**Formation energy and density of crystals that contain germanium**

The table lists the formation energy and density of 8 crystals that contain germanium, all calculated with rev-vdW-DF2 in CP2K.

| crystal | structure | formation energy (eV/atom) | density (g/cm³) |
|---|---|---|---|
| Ge2Sb2Se5 | Cm | -0.2204 | 5.3 |
| Ge2BiSb3Te8 | Cm | -0.0183 | 6.5 |
| SiGe3 | R3m | 0.0193 | 4.4 |
| Ge8Te4SeS3 | R-3m | -0.2496 | 5.4 |
| Si2GeC2 | R3m | 0.2622 | 4.0 |
| InGe2BiTe5 | R3m | -0.2346 | 6.4 |
| ScGeSbTe4 | R3m | -0.3729 | 5.8 |
| TiPdGe | P4/nmm | -0.4173 | 7.7 |

On the whole, the density is lower where the formation energy is higher. Ge2BiSb3Te8 and Ge8Te4SeS3 do not fit the pattern. With -0.0183 eV/atom, Ge2BiSb3Te8 has a higher formation energy than Ge8Te4SeS3 with -0.2496 eV/atom, yet the density of Ge2BiSb3Te8 (6.5 g/cm³) is higher than that of Ge8Te4SeS3 (5.4 g/cm³). Of the crystals in the table, TiPdGe has the highest density, at 7.7 g/cm³, and Si2GeC2 the lowest, at 4.0 g/cm³.